Here we have 8 crystals of space group P2_13, and for each of them the density and degree of spin polarisation near the Fermi level as calculated with PBEsol. The calculations were run in VASP.

| crystal | density (g/cm³) | degree of spin polarisation (%) |
|---|---|---|
| AlFe | 5.60 | 36.76 |
| MnGa | 7.95 | 25.31 |
| CrGe | 7.97 | 29.02 |
| GaFe | 8.30 | 39.41 |
| MnSn | 8.79 | 32.09 |
| FeSn | 9.36 | 65.73 |
| MnPb | 11.18 | 47.43 |
| FePb | 12.06 | 60.74 |

On the whole, crystals with a higher degree of spin polarisation near the Fermi level also have a higher density, though the pattern is not without exceptions. AlFe does not fit this tendency: its degree of spin polarisation near the Fermi level is higher than that of CrGe (36.76 % against 29.02 %), yet its density is lower (5.60 g/cm³ against 7.97 g/cm³).